Every value in the table below is a calculated one: the unnamed code was used with r2SCAN+D3(BJ) to obtain the density of states near the Fermi level and maximum shift of a host atom of 11 point defects in crystals that contain nitrogen.

<table>
<tr><th>crystal</th><th>crystal structure</th><th>defect</th><th>DOS within 0.4 eV of the Fermi level (states/eV per atom)</th><th>max. shift of a host atom (Å)</th></tr>
<tr><td>WN</td><td>wurtzite</td><td>H interstitial, cell of 37 atoms</td><td>0.577</td><td>0.065</td></tr>
<tr><td>Ta2CN</td><td>P3m1</td><td>C vacancy, cell of 35 atoms</td><td>0.443</td><td>0.540</td></tr>
<tr><td>NbMoN2</td><td>P-6m2</td><td>N vacancy, cell of 47 atoms</td><td>0.412</td><td>0.072</td></tr>
<tr><td>Ti3CN2</td><td>P-3m1</td><td>N vacancy, cell of 23 atoms</td><td>0.353</td><td>0.063</td></tr>
<tr><td>Nb3CN2</td><td>P-6m2</td><td>N vacancy, cell of 23 atoms</td><td>0.329</td><td>0.025</td></tr>
<tr><td>ZrTi2N3</td><td>I4/mmm</td><td>Zr vacancy, cell of 29 atoms</td><td>0.326</td><td>0.139</td></tr>
<tr><td>Nb2WCN2</td><td>P3m1</td><td>C vacancy, cell of 23 atoms</td><td>0.319</td><td>0.021</td></tr>
<tr><td>Nb5C2N3</td><td>Cm</td><td>C interstitial, cell of 31 atoms</td><td>0.258</td><td>0.157</td></tr>
<tr><td>Hf3CN2</td><td>I4/mmm</td><td>N-on-C antisite, cell of 30 atoms</td><td>0.227</td><td>0.021</td></tr>
<tr><td>TaNb3VN5</td><td>P3m1</td><td>N vacancy (site 4 of 5), cell of 39 atoms</td><td>0.188</td><td>0.023</td></tr>
<tr><td>Sc5N4</td><td>R-3m</td><td>Sc vacancy (site 3 of 3), cell of 35 atoms</td><td>0.170</td><td>0.145</td></tr>
</table>

We looked for a connection between maximum shift of a host atom and density of states near the Fermi level in these data but found none that is clear.